### Volume per atom and band gap of crystals that contain scandium

Here we have calculated the volume per atom and band gap for 19 crystals that contain scandium, using r2SCAN+D3(BJ) as the method and the unnamed code as the program, and collected the results in a table. We should keep in mind that the mean atomic mass is fixed by the formula and is therefore not a calculated result.

```
crystal,structure,mean atomic mass (u),volume per atom (Å³),band gap (eV)
ScGaTeSe2,R3m,80,24.41,0.000
ScAuO2,P4/mmm,68,14.07,0.000
ScGaIn2N4,I-4,50,14.02,1.921
Sc4In3N7,C2/m,44,11.78,1.281
ScInO3,R-3c,42,12.20,2.573
Y3Sc4N7,C2/m,39,12.68,0.424
NaScZn4N4,P2/m,39,11.16,1.302
Sc2S3,C2/m,37,20.98,1.402
ScP2,P6/mmm,36,16.24,0.000
CuScO2,P6_3/mmc,35,12.57,2.571
ScZnGaO4,Imma,35,11.00,3.403
Y2ScAlO6,P-6m2,35,12.55,3.649
YSc4N5,C2/m,34,11.92,0.373
Sc2ZnSiO6,I4/m,28,9.59,2.470
LiSc,P4mm,26,21.49,0.000
ScAlN2,P4/mmm,25,9.89,1.108
ScAlN2,Cm,25,9.79,1.195
ScB2,P6/mmm,22,9.92,0.000
Sc3B5N8,P3m1,19,10.03,0.000
```

Two crystals can be alike in one property and quite different in another. Y3Sc4N7 and CuScO2 have nearly the same volume per atom, 12.68 Å³ and 12.57 Å³, but their band gap differs clearly, at 0.424 eV and 2.571 eV. For these crystals, the band gap varies without any clear link to the volume per atom. It can also help to split the table into groups. The 6 crystals that contain oxygen have a mean band gap of 2.444 eV, while the rest have a mean of 0.693 eV.